### Values of Fermi velocity and mean nearest-neighbour distance in a set of crystals that contain copper

Below are PBEsol values of Fermi velocity and mean nearest-neighbour distance for 14 crystals that contain copper, all calculated with SIESTA.

```
crystal            mean Fermi velocity (×10⁵ m/s)  mean nearest-neighbour distance (Å)
Al2Cu (I4/mmm)                             11.435                                 2.61
CuAg2 (I4/mmm)                             10.836                                 2.68
Li2CuGe (F-43m)                             9.527                                 2.55
MnAlCu2 (Heusler)                           7.604                                 2.54
CuAsPI (Pmm2)                               7.113                                 2.52
NiCu2Pb (Heusler)                           6.449                                 2.65
ScCu2 (I4/mmm)                              5.069                                 2.63
ZnCuTe2 (P3m1)                              4.617                                 2.58
TiInCu2 (Heusler)                           4.502                                 2.68
CuRu (Cmmm)                                 3.575                                 2.55
TiCu (R-3m)                                 3.407                                 2.66
CuRh (CsCl type)                            3.115                                 2.54
TaAl2Cu (I4/mmm)                            2.553                                 2.69
CuF (zinc blende)                           0.906                                 2.07
```

The table shows no clear relation between Fermi velocity and mean nearest-neighbour distance. Al2Cu has the highest Fermi velocity (11.435 ×10⁵ m/s) and CuF the lowest Fermi velocity (0.906 ×10⁵ m/s).